**Crystals that contain hafnium: Poisson's ratio and longitudinal speed of sound**

This entry covers 12 crystals that contain hafnium. Their Poisson's ratio and longitudinal speed of sound come from SevenNet-l3i5 calculations run in SevenNet 0.13.0. Keep in mind that the mean atomic mass comes straight from the formula, not from the calculations. These results do not settle whether each crystal can be made in practice, and some of the crystals are purely hypothetical.

| crystal | Poisson's ratio | mean atomic mass (u) | longitudinal speed of sound (km/s) |
|---|---|---|---|
| Hf3Mo3Sn2 (R32) | 0.3573 | 132.6 | 4.22 |
| HfCrSb2 (P-3m1) | 0.2903 | 118.5 | 3.44 |
| Zr3Hf3O2 (P321) | 0.3374 | 105.1 | 4.42 |
| HfC (rock salt) | 0.2106 | 95.3 | 6.13 |
| Zr2Hf4C3N3 (Pm) | 0.2585 | 81.2 | 6.21 |
| HfNiRuSi2 (Cccm) | 0.3856 | 78.9 | 5.15 |
| BaSrHf2O6 (Fm-3m) | 0.2470 | 67.8 | 6.13 |
| Zr2HfMoN4 (Pmm2) | 0.3532 | 64.1 | 6.48 |
| Zr2HfTiN4 (Cm) | 0.2851 | 58.1 | 7.17 |
| ZrHfNb2VN5 (Imm2) | 0.3711 | 57.7 | 6.42 |
| Hf2SiGeO8 (I-4) | 0.3237 | 48.8 | 6.60 |
| HfGe2SnO8 (P2) | 0.3012 | 47.5 | 6.55 |

Of all the crystals listed, Zr2HfTiN4 comes out with the highest longitudinal speed of sound (7.17 km/s), while HfCrSb2 has the lowest (3.44 km/s). Crystals with a higher longitudinal speed of sound mostly have a lower mean atomic mass. Zr2HfTiN4 does not fit this tendency. Its longitudinal speed of sound is higher than that of HfGe2SnO8 (7.17 km/s against 6.55 km/s), yet its mean atomic mass is higher (58.1 u against 47.5 u). Splitting the table helps here: 4 crystals contain nitrogen, with a mean longitudinal speed of sound of 6.57 km/s, against 5.33 km/s for the others.